Calculated defect formation energy and outward shift of the neighbours of point defects in crystals that contain molybdenum

For 10 point defects in crystals that contain molybdenum, the defect formation energy and outward shift of the neighbours were calculated with rev-vdW-DF2 in VASP 6.6.1. The values are collected in the following table.

| crystal | crystal structure | defect | defect formation energy (eV) | mean outward shift of neighbours (Å) |
|---|---|---|---|---|
| WMoTeSe3 | P3m1 | Mo-on-Te antisite (next to 3 W), cell of 36 atoms | 3.59 | −0.17 |
| WMoTe2S2 | P3m1 | Mo vacancy (next to 3 S and 3 Te), cell of 35 atoms | 3.73 | 0.00 |
| WMo3Se8 | Pmm2 | Se-on-Mo antisite (site 1 of 3), cell of 24 atoms | 5.04 | 0.11 |
| TaMoSeS3 | P3m1 | Mo-on-Se antisite, cell of 24 atoms | 3.99 | −0.19 |
| Mo2Se3S | Imm2 | Mo vacancy (next to 4 S and 2 Se), cell of 23 atoms | 6.01 | 0.00 |
| MoS2 | P6_3/mmc | Mo vacancy, cell of 23 atoms | 3.61 | −0.01 |
| NbMoSe3S | P3m1 | Mo-on-Se antisite (site 3 of 3), cell of 24 atoms | 3.52 | 0.00 |
| WMoTe3S | P3m1 | W vacancy, cell of 23 atoms | 3.02 | 0.00 |
| W2Mo2Te3Se5 | P3m1 | Mo-on-W antisite (next to 6 Se), cell of 36 atoms | −0.43 | 0.00 |
| TaMoS4 | P-6m2 | Mo-on-S antisite (next to 3 Mo), cell of 24 atoms | 3.95 | −0.16 |

Within this set, the outward shift of the neighbours does not follow the defect formation energy in any clear way. The defect formation energy ranges from −0.43 eV for the Mo-on-W antisite in W2Mo2Te3Se5 to 6.01 eV for the Mo vacancy in Mo2Se3S. Each defect is neutral. Its energy is taken for atoms exchanged with the pure elements.